Calculated c/a ratio, lattice parameter a and band gap of crystals of space group R3c

Listed below are the c/a ratio, lattice parameter a and band gap of 6 crystals of space group R3c, as calculated in the unnamed code with PBEsol. The band gaps reported here were obtained with PBEsol, which usually underestimates them relative to measurement.

| crystal | c/a | a (Å) | band gap (eV) |
|---|---|---|---|
| LiOsO3 | 2.628 | 5.030 | 0.0 |
| ZnSnO3 | 2.654 | 5.278 | 1.2 |
| SnTeO3 | 2.109 | 6.354 | 2.2 |
| PbZrO3 | 2.469 | 5.843 | 3.0 |
| LiNbO3 | 2.692 | 5.135 | 3.5 |
| LiTaO3 | 2.679 | 5.140 | 3.8 |

As a general tendency, rather than a rule, the crystals with a larger c/a ratio are those with a smaller lattice parameter a. Compared with LiOsO3, LiTaO3 has the larger c/a ratio (2.679 against 2.628) and nevertheless the larger lattice parameter a (5.140 Å against 5.030 Å), contrary to the tendency. The c/a ratio ranges from 2.109 for SnTeO3 to 2.692 for LiNbO3.